Listed below are the calculated Young's modulus, band gap and Poisson's ratio of 8 crystals that contain sulfur. The calculations were done with HSE06 in the unnamed code.

| crystal | Young's modulus (GPa) | band gap (eV) | Poisson's ratio |
|---|---|---|---|
| ScAgS2 (P3m1) | 63.39 | 2.62 | 0.35 |
| Mg2Cd2TeS3 (Cm) | 48.58 | 1.84 | 0.34 |
| Mg2Cd2Te3S (Cm) | 41.19 | 1.97 | 0.34 |
| La4TeSO4 (Cmmm) | 75.69 | 3.27 | 0.33 |
| ZnGaCuS3 (Cm) | 91.81 | 1.77 | 0.30 |
| CdS (rock salt) | 97.89 | 1.23 | 0.30 |
| Cd3PbS4 (Pm-3m) | 87.64 | 0.00 | 0.29 |
| PbS (rock salt) | 82.78 | 0.86 | 0.26 |

- At the two ends of the range in band gap are La4TeSO4, with 3.27 eV, and Cd3PbS4, with 0.00 eV.
- In most cases, a larger band gap goes together with a higher Poisson's ratio.
- A comparison of La4TeSO4 with Mg2Cd2TeS3 runs against this tendency: La4TeSO4 has a larger band gap (3.27 eV against 1.84 eV), and yet its Poisson's ratio, 0.33, is lower than the 0.34 of Mg2Cd2TeS3.
- The mean band gap is 2.36 eV for the 3 crystals that contain tellurium and 1.30 eV for all other entries.

Calculations of this kind do not show whether all of these crystals can be made, and some of them exist only on paper.